## Crystals of space group P-4m2 compared by bulk modulus and mean nearest-neighbour distance

For a first look at crystals of space group P-4m2, the table shows the bulk modulus and mean nearest-neighbour distance of 7 of them, as calculated with PBE+D3(BJ) in SIESTA 5.4.2. The mean atomic mass in the table is not a result of the calculations. It follows directly from the chemical formula.

| crystal | mean atomic mass (u) | bulk modulus (GPa) | mean nearest-neighbour distance (Å) |
|---|---|---|---|
| HgCdTe2 | 142.05 | 50.16 | 2.8102 |
| Ga2SbAs | 84.03 | 57.04 | 2.5457 |
| GaInSb2 | 107.02 | 44.86 | 2.7306 |
| Al2SbAs | 62.66 | 60.50 | 2.5412 |
| In2SbP | 95.59 | 51.24 | 2.6605 |
| Ga2AsP | 61.34 | 74.53 | 2.4072 |
| MgCu2Se2 | 61.87 | 74.43 | 2.5087 |

The mean nearest-neighbour distance runs from 2.4072 Å for Ga2AsP up to 2.8102 Å for HgCdTe2. Every crystal has the same rank in mean nearest-neighbour distance as in mean atomic mass.